**Calculated bulk modulus and lattice parameter a across crystals of space group P-43m**

We run UPET with PET-OMat-S+D3(BJ) on 15 crystals of space group P-43m and report their calculated bulk modulus and lattice parameter a in the table.

```
crystal   bulk modulus (GPa)  a (Å)
SnI4                    4.87  6.083
Hg4Te3Se               39.57  6.464
Cd4Te3Se               42.75  6.425
GaIn3Sb4               43.67  6.443
In4Sb3P                46.54  6.386
Ga3InSb4               46.90  6.235
Zn4Te3Se               50.48  5.984
Zn4TeSe3               58.11  5.771
Al4Sb3As               58.29  6.033
Ga3AlAs4               67.95  5.680
GaAl3As4               71.45  5.673
Al4AsP3                84.29  5.504
SiSn3C4               149.29  4.865
Al3InN4               181.13  4.527
Si3SnC4               188.09  4.519
```

A higher bulk modulus tends to go with a smaller lattice parameter a in this set. An exception is GaIn3Sb4, whose bulk modulus of 43.67 GPa is higher than that of SnI4 (4.87 GPa), while its lattice parameter a, 6.443 Å, is larger than that of SnI4, 6.083 Å.

The bulk modulus ranges from 4.87 GPa for SnI4 to 188.09 GPa for Si3SnC4. The 3 crystals that contain tin have a mean bulk modulus of 114.08 GPa, the others one of 65.93 GPa. The bulk modulus drops at every step of the series Zn4Te3Se 50.48 GPa, Cd4Te3Se 42.75 GPa, Hg4Te3Se 39.57 GPa.